PBE calculations with FLEUR MaX-R8.1 were performed for 6 crystals of the Cu3Au type that contain tin, and the resulting Fermi velocities are given in the table. All calculations were carried out on structures previously relaxed with PBEsol. Unlike the other quantities, the mean atomic mass is fixed by the chemical formula and requires no calculation.

| crystal | mean atomic mass (u) | mean Fermi velocity (×10⁵ m/s) |
|---|---|---|
| InSn3 | 117.7 | 9.33 |
| YSn3 | 111.3 | 7.21 |
| Cu3Sn | 77.3 | 10.97 |
| Pt3Sn | 176.0 | 3.13 |
| AuSn3 | 138.3 | 9.43 |
| Ag3Sn | 110.6 | 11.76 |

A broad inverse correlation between mean atomic mass and Fermi velocity is observed, with a higher mean atomic mass mostly going together with a lower Fermi velocity. One counterexample is found in AuSn3, whose mean atomic mass is higher than that of YSn3 (138.3 u against 111.3 u) while its Fermi velocity is higher (9.43 ×10⁵ m/s against 7.21 ×10⁵ m/s).